In this table you will find 9 crystals that contain magnesium. I computed their minimum direct gap, density and volume per atom with PBEsol, running the unnamed code. I have included the mean atomic mass, but it was not calculated in the same sense as the other columns. It comes from the formula alone.

| crystal | structure | mean atomic mass (u) | minimum direct gap (eV) | density (g/cm³) | volume per atom (Å³) |
|---|---|---|---|---|---|
| NaMgBO3 | C2/c | 17.7 | 3.7 | 2.94 | 9.98 |
| La2MgTiO6 | R-3 | 44.6 | 3.3 | 6.19 | 11.96 |
| MgBeC4 | Cmmm | 13.6 | 2.4 | 2.04 | 11.02 |
| Mg2ZnGeO4 | P4mm | 31.3 | 1.7 | 4.64 | 11.20 |
| MgZn2Te3 | P6_3mc | 89.6 | 1.3 | 5.02 | 29.66 |
| Mg3Zn2CdO6 | P31m | 34.3 | 1.3 | 4.57 | 12.48 |
| Mg2GeSnS6 | R3 | 43.2 | 1.2 | 3.63 | 19.80 |
| Mg3Sb2 | P-3m1 | 63.3 | 1.1 | 4.08 | 25.75 |
| MgPb5Te3Se3 | P3m1 | 140.0 | 1.1 | 6.10 | 38.09 |

As a rough rule, the higher the mean atomic mass, the higher the density, with some exceptions. I would point to MgZn2Te3 and La2MgTiO6 as a case that goes against this. Although MgZn2Te3 has the higher mean atomic mass (89.6 u, compared with 44.6 u), its density (5.02 g/cm³) is lower than that of La2MgTiO6 (6.19 g/cm³).

I find MgZn2Te3 less dense than La2MgTiO6 even though its atoms are heavier. This follows entirely from the volume per atom, which is 29.66 Å³ for MgZn2Te3 and 11.96 Å³ for La2MgTiO6. Another exception I want to point out is Mg2GeSnS6 against Mg2ZnGeO4: Mg2GeSnS6 has the higher mean atomic mass (43.2 u versus 31.3 u), but its density of 3.63 g/cm³ is lower than the 4.64 g/cm³ of Mg2ZnGeO4. Density is mass over volume per atom, so Mg2GeSnS6 can be less dense than Mg2ZnGeO4 with heavier atoms only because each atom takes more room, at 19.80 Å³ against 11.20 Å³.